Point defects in crystals that contain tin: change in volume per atom, density of states near the Fermi level and distance to the site's neighbours

Below are 17 point defects in crystals that contain tin. Their change in volume per atom, density of states near the Fermi level and distance to the site's neighbours were calculated with r2SCAN. The program was the unnamed code.

| crystal | crystal structure | defect | change in volume (%) | DOS within 0.4 eV of the Fermi level (states/eV per atom) | mean distance to neighbours (Å) |
|---|---|---|---|---|---|
| Cu5Au3Sn8 | P2/m | 12.5% Ga | -2.3 | 0.33 | 2.6954 |
| Si3Ge2Sn2C3 | R3m | 25% In | 2.0 | 0.10 | 2.5630 |
| Si2Ge3Sn | P3m1 | Bi-doped, cell of 24 atoms | 1.5 | 0.15 | 2.7119 |
| MnCo2Sn | Heusler | 12.5% Ga | -1.5 | 0.61 | 2.5032 |
| CdSnTe3 | R3m | 14.3% Sb | 0.2 | 0.51 | 3.1113 |
| TaSn2 | I4/mcm | Al-doped, cell of 24 atoms | 0.6 | 0.46 | 3.3725 |
| Si2Sn | C2/m | 12.5% As | -1.3 | 0.16 | 2.6122 |
| Pt2Sn3 | P6_3/mmc | 16.7% Ga | -3.5 | 0.29 | 2.9673 |
| SiGeSn2 | P3m1 | B-doped, cell of 32 atoms | -2.8 | 0.12 | 2.2981 |
| Ni3Sn3Bi | Cm | 16.7% Cu | 1.6 | 0.41 | 2.7338 |
| ZnNiSn2 | P-3m1 | 25% Ag, −2% biaxial strain in the (0001) plane | 2.0 | 0.37 | 2.7943 |
| Au2PdSn3 | R-3c | 16.7% Ga | -2.9 | 0.35 | 2.6944 |
| Y3SnC | Pm-3m | O-doped, cell of 35 atoms | -1.1 | 0.48 | 2.4476 |
| Au5Sn | R32 | Rh-doped, cell of 24 atoms | -2.1 | 0.37 | 2.8855 |
| Cu3Sn | P6_3/mmc | Ge-doped, cell of 24 atoms | -1.8 | 0.27 | 2.6487 |
| Ti5Sn3 | P6_3/mcm | Hf-doped, cell of 32 atoms | 0.6 | 0.82 | 3.2331 |
| SnC | P3m1 | B-doped, cell of 24 atoms | 0.9 | 0.08 | 1.5864 |

Si3Ge2Sn2C3 with 25% In (2.5630 Å) and Si2Sn with 12.5% As (2.6122 Å) are close in distance to the site's neighbours. In change in volume per atom they are far apart, at 2.0 % and -1.3 %. For these crystals, knowing the distance to the site's neighbours does not help to guess the change in volume per atom. Take the 3 crystals that contain gold. Their changes in volume per atom average -2.4 %. The remaining crystals average -0.2 %.